### Calculated volume per atom, net spin moment per atom and density of crystals that contain iron

None of the numbers below were measured. The volume per atom, net spin moment per atom and density of these 10 crystals that contain iron were calculated with PBEsol in VASP.

| crystal | structure | volume per atom (Å³) | net moment per atom (μB) | density (g/cm³) |
|---|---|---|---|---|
| MnFe5Co2Pt2 | P4/mmm | 11.82 | 1.7 | 11.83 |
| Fe2Co5Pt3 | P3m1 | 12.31 | 1.4 | 13.37 |
| Fe4CoNi5Ru2 | I4mm | 11.21 | 1.2 | 9.60 |
| TiFeO3 | Cmcm | 9.51 | 0.8 | 5.30 |
| CdFeNiPb | P4mm | 16.33 | 0.7 | 11.04 |
| Ba2FeNiF8 | Cm | 14.59 | 0.5 | 5.13 |
| Al3Fe5 | Cmmm | 11.13 | 0.4 | 6.72 |
| AlFe2As3O9 | Cmmm | 10.19 | 0.3 | 5.51 |
| Li2VFeS4 | C2/m | 14.24 | 0.2 | 3.63 |
| Fe2AsO5 | I4_1/amd | 12.06 | 0.0 | 4.59 |

Of all the crystals here, MnFe5Co2Pt2 has the largest net spin moment per atom (1.7 μB) and Fe2AsO5 the smallest (0.0 μB). Look down the table and a trend appears: crystals whose density is higher usually have a net spin moment per atom that is larger. Compare Al3Fe5 with TiFeO3. Al3Fe5 has a higher density, 6.72 g/cm³ against 5.30 g/cm³, and still its net spin moment per atom, at 0.4 μB, is smaller than that of TiFeO3, at 0.8 μB. Among the 3 crystals that contain cobalt, the mean net spin moment per atom is 1.4 μB. The remaining crystals average 0.4 μB.

These calculations say nothing about whether each crystal can be made in practice. Some of them exist only on paper.